**Calculated electron affinity, minimum direct gap and ionisation energy of films with (100) faces**

This table gives calculated values of the electron affinity, minimum direct gap and ionisation energy for 13 films with (100) faces. The calculations were carried out with vdW-DF-cx in SIESTA. The crystal structures were relaxed beforehand with a different method, PBE.

| crystal | crystal structure | film | electron affinity (eV) | minimum direct gap (eV) | ionisation energy (eV) |
|---|---|---|---|---|---|
| Al4InSb5(100) | Imm2 | 6.7 Å | 4.614 | 0.42 | 4.8 |
| In4SeS5(100) | C2 | 19.5 Å | 5.479 | 0.44 | 5.9 |
| GeSnO4(100) | Cmmm | 13.1 Å | 7.333 | 0.58 | 7.9 |
| In3SbAsP(100) | Imm2 | 6.6 Å | 4.355 | 0.65 | 4.6 |
| Pb5Te4Se(100) | C2/m | 19.8 Å | 3.973 | 0.85 | 4.8 |
| AlGa2SbAs2(100) | I-4m2 | 8.4 Å | 3.862 | 0.87 | 4.7 |
| SiGe(100) | Pmma | 9.9 Å, H-capped | 3.436 | 1.23 | 4.6 |
| Mg4ZnS5(100) | C2/m | 21.2 Å | 3.537 | 1.39 | 4.9 |
| KMgSb(100) | P4/nmm | 4.8 Å | 1.358 | 1.45 | 2.8 |
| In3AsP2(100) | I-4m2 | 4.3 Å | 3.450 | 1.71 | 5.2 |
| ZrTiO4(100) | P-42_1m | 9.5 Å | 4.389 | 2.87 | 7.3 |
| HfO2(100) | P4_2/nmc | 19.7 Å | 1.929 | 3.83 | 5.7 |
| BaClF(100) | P4/nmm | 6.6 Å | 0.369 | 5.39 | 5.8 |

The electron affinity and the minimum direct gap tend to move in opposite directions: most crystals with a larger electron affinity have a smaller minimum direct gap. A case that does not fit is that of ZrTiO4(100) and SiGe(100). The electron affinity is 4.389 eV for ZrTiO4(100) and 3.436 eV for SiGe(100), and the minimum direct gap is 2.87 eV and 1.23 eV, so the crystal with the larger electron affinity here has the larger minimum direct gap. A similar electron affinity does not guarantee a similar minimum direct gap. For In3SbAsP(100) the two values are 4.355 eV and 0.65 eV, and for ZrTiO4(100) they are 4.389 eV and 2.87 eV. Among the crystals in the table, BaClF(100) has the largest minimum direct gap, at 5.39 eV, and Al4InSb5(100) the smallest, at 0.42 eV.